The table lists the degree of spin polarisation near the Fermi level and density of states near the Fermi level of 9 crystals of space group P4/mmm, calculated with rSCAN in VASP 6.6.1. Before these calculations, all structures were relaxed with PBE. Unlike the other columns, the mean atomic mass does not come from the calculations but from the formula.

```
crystal    mean atomic mass (u)  degree of spin polarisation (%)  DOS within 0.2 eV of the Fermi level (states/eV per atom)
Ba2VSnO6                     54                           100.00                                                       0.18
Mn2NiAg                      69                            27.01                                                       0.41
Ba2TiVO6                     47                            99.96                                                       0.21
VWN2                         66                             9.92                                                       0.61
NiAgPt2                     139                            42.38                                                       0.75
Mn2NiAu                      91                            39.57                                                       0.49
Ba2ZrVO6                     51                           100.00                                                       0.21
Ba2TiRuO6                    52                            81.38                                                       0.15
Ba2HfVO6                     60                           100.00                                                       0.21
```

The density of states near the Fermi level follows the mean atomic mass in most cases: a higher mean atomic mass, a higher density of states near the Fermi level. Ba2VSnO6 has a higher mean atomic mass than Ba2TiVO6, 54 u against 47 u, but a lower density of states near the Fermi level, 0.18 states/eV per atom against 0.21 states/eV per atom. This runs against the trend.

Whether every crystal here can be synthesised is not established by the calculations, and some are purely hypothetical.